Values of maximum zone-centre phonon frequency without LO shift and minimum optical phonon frequency for 16 crystals that contain manganese are given below. They were computed with UPET using PET-OMat-S.

<table>
<tr><th>crystal</th><th>max. phonon at Γ, no LO shift (cm⁻¹)</th><th>min. optical phonon at Γ (cm⁻¹)</th></tr>
<tr><td>TiMn2BiO6 (R3)</td><td>602.07</td><td>-410.0</td></tr>
<tr><td>Sr2VMnO6 (P4/mmm)</td><td>617.43</td><td>-292.4</td></tr>
<tr><td>TaMnN2 (P-6m2)</td><td>528.11</td><td>-193.8</td></tr>
<tr><td>LiMnSb2 (P4/nmm)</td><td>219.71</td><td>-67.0</td></tr>
<tr><td>MnAlGa2 (Heusler)</td><td>180.31</td><td>-38.3</td></tr>
<tr><td>CaMn2Sb2 (P-3m1)</td><td>180.75</td><td>47.9</td></tr>
<tr><td>MnCo2Pt (P4mm)</td><td>271.38</td><td>66.2</td></tr>
<tr><td>Mn3Fe3Ni4 (P4/mmm)</td><td>273.73</td><td>69.7</td></tr>
<tr><td>MnAlRu6 (P4/mmm)</td><td>286.96</td><td>80.2</td></tr>
<tr><td>Ta3Mn3Al2 (R3m)</td><td>336.69</td><td>86.2</td></tr>
<tr><td>MnCo2RuPb2 (P-3m1)</td><td>186.52</td><td>89.5</td></tr>
<tr><td>Mn2Fe5Pt (Amm2)</td><td>300.41</td><td>105.2</td></tr>
<tr><td>MnFe2Ni4Pd (Pmmm)</td><td>273.94</td><td>106.3</td></tr>
<tr><td>MnFeCo2 (C2/m)</td><td>307.91</td><td>151.7</td></tr>
<tr><td>MnCoC2O6 (R-3)</td><td>1376.27</td><td>169.0</td></tr>
<tr><td>Mn5Fe5Si2B4 (Cm)</td><td>599.35</td><td>169.8</td></tr>
</table>

Across the listed crystals, maximum zone-centre phonon frequency without LO shift and minimum optical phonon frequency vary without a clear connection. For the 3 entries that contain oxygen, the mean minimum optical phonon frequency is -177.8 cm⁻¹. It is 51.8 cm⁻¹ for all other entries. In the phonon tables, imaginary frequencies are listed as negative numbers. Any such entry indicates that the structure is not stable in this form. Calculations like these do not establish that every listed crystal can be made. Some are known only on paper.